# Crystals that contain tellurium and their band gaps

This table holds the band gaps of 8 crystals that contain tellurium. The numbers come from HSE06 calculations run in PySCF. We did not relax the structures with the same method. The relaxation was done before, with r2SCAN. The mean atomic mass is not a calculated result. It follows from the formula. Whether all of these crystals can be made is not clear from these calculations. Some of them exist only on paper.

<table>
<tr><th>crystal</th><th>band gap (eV)</th><th>mean atomic mass (u)</th></tr>
<tr><td>GeSb2Te4 (I-4m2)</td><td>0.000</td><td>118.1</td></tr>
<tr><td>Ge2Sn2TeSe3 (P4/mmm)</td><td>0.000</td><td>93.4</td></tr>
<tr><td>CdCu2SnTe4 (I-42m)</td><td>0.337</td><td>108.6</td></tr>
<tr><td>Cd2HgTe3 (P3m1)</td><td>0.485</td><td>134.7</td></tr>
<tr><td>AlAgTeS (Pmm2)</td><td>0.525</td><td>73.6</td></tr>
<tr><td>Ge3Te2Se (P-3m1)</td><td>0.530</td><td>92.0</td></tr>
<tr><td>Pb2TeS (Pmm2)</td><td>0.893</td><td>143.5</td></tr>
<tr><td>Cd4TeSeS2 (Cm)</td><td>1.062</td><td>90.0</td></tr>
</table>

Ge2Sn2TeSe3 and Ge3Te2Se have almost the same mean atomic mass, 93.4 u and 92.0 u. Their band gap differs clearly: 0.000 eV for Ge2Sn2TeSe3, 0.530 eV for Ge3Te2Se. The mean atomic mass does not tell you much about the band gap here. We see no clear trend.